Minimum direct gap and ionisation energy of films with (010) faces that contain phosphorus

Below are the minimum direct gap and ionisation energy of 10 films with (010) faces that contain phosphorus. They were calculated with PBEsol. The program was Quantum ESPRESSO.

```
crystal             crystal structure    film  minimum direct gap (eV)  ionisation energy (eV)
Al3Ga2P4N(010)                     Cm   3.7 Å                      2.3                    5.89
AgPS3(010)                       C2/m  13.5 Å                      1.6                    5.43
Al2GaAsP2(010)                   Imm2  11.7 Å                      1.5                    5.32
Ga4InP5(010)                       Cm   7.8 Å                      1.4                    5.34
Al3GaIn2As3P3(010)                 Cm  18.2 Å                      1.3                    5.25
Al2GaIn3As3P3(010)                 Cm  18.4 Å                      1.2                    5.19
Ga3AsPN(010)                       Cm   5.5 Å                      0.9                    5.29
GaIn2As2P(010)                     Cm   6.2 Å                      0.8                    5.05
GaInAsP(010)                       Pm   6.1 Å                      0.6                    5.22
Al3SbAsP(010)                      Cm   6.1 Å                      0.3                    5.31
```

Crystals with a higher ionisation energy mostly have a larger minimum direct gap as well. Compare Al3SbAsP(010) with Al2GaIn3As3P3(010). The ionisation energy is higher for Al3SbAsP(010) (5.31 eV against 5.19 eV). The minimum direct gap is smaller for Al3SbAsP(010) (0.3 eV against 1.2 eV). This runs against the tendency.